For each of 10 films that contain boron, the table gives the mean nearest-neighbour distance and work function as calculated with PBEsol in VASP.

```
crystal         crystal structure                     film  mean nearest-neighbour distance (Å)  work function (eV)
AlCo3B2(010)                    –  11 Å, Al at the surface                                 2.05                3.13
FeCoB(110)                   Fmmm                    3.6 Å                                 1.96                4.50
CoW2B2(100)                  Immm                    4.7 Å                                 2.05                4.67
CoNiB2(001)                P2_1/m                   10.7 Å                                 1.92                4.71
AlB2(11-20)                P6/mmm                   12.0 Å                                 1.92                4.77
B2PN(11-20)                   R3m                   10.1 Å                                 1.64                4.82
CaB6(110)                   Pm-3m                   14.6 Å                                 1.85                5.13
Ta2NiPdB4(001)                  –   8 Å, Pd at the surface                                 1.98                5.14
FeNiB2(010)                Pmc2_1                    7.8 Å                                 1.91                5.17
CrB4(110)                    Immm                    9.7 Å                                 1.77                5.34
```

The work function and the mean nearest-neighbour distance tend to move in opposite directions in this set. Against this trend, FeNiB2(010) has a mean nearest-neighbour distance of 1.91 Å, which is larger than the 1.64 Å of B2PN(11-20), although its work function of 5.17 eV is larger than the 4.82 eV of B2PN(11-20).